Computed formation energy and density for crystals that contain cadmium

We calculated the formation energy and density of 12 crystals that contain cadmium with PBE in the unnamed code. The table collects the results.

\begin{tabular}{lrrr}
\hline
crystal & structure & formation energy (eV/atom) & density (g/cm³) \\
\hline
V3Cd8Pd & P4/mmm & 0.1890 & 8.26 \\
ZnCd2Sb2P4 & P-42m & 0.1661 & 4.67 \\
Cd3P2 & Pn-3m & 0.1128 & 5.42 \\
CdAs & Pbca & -0.0804 & 6.28 \\
Cd3Hg3Te2SeS3 & P31m & -0.3567 & 6.27 \\
Cd4Pb2TeS5 & P3m1 & -0.4986 & 5.25 \\
CdCu3O4 & Pm & -0.5145 & 6.12 \\
Cd2SeS & Pm & -0.6397 & 5.01 \\
Cd2Bi2O7 & C2/m & -0.7983 & 6.51 \\
CaZn4CdO6 & Cm & -1.5454 & 5.09 \\
MgCdO2 & R-3m & -1.7939 & 6.05 \\
CdCuF4 & I4/mcm & -1.8462 & 5.41 \\
\hline
\end{tabular}

- V3Cd8Pd has the highest formation energy in the table (0.1890 eV/atom), and CdCuF4 has the lowest formation energy (-1.8462 eV/atom).
- No clear relation between formation energy and density appears in these data.
- Averaged over the 4 crystals that contain oxygen, the formation energy is -1.1630 eV/atom. The remaining crystals average -0.3692 eV/atom.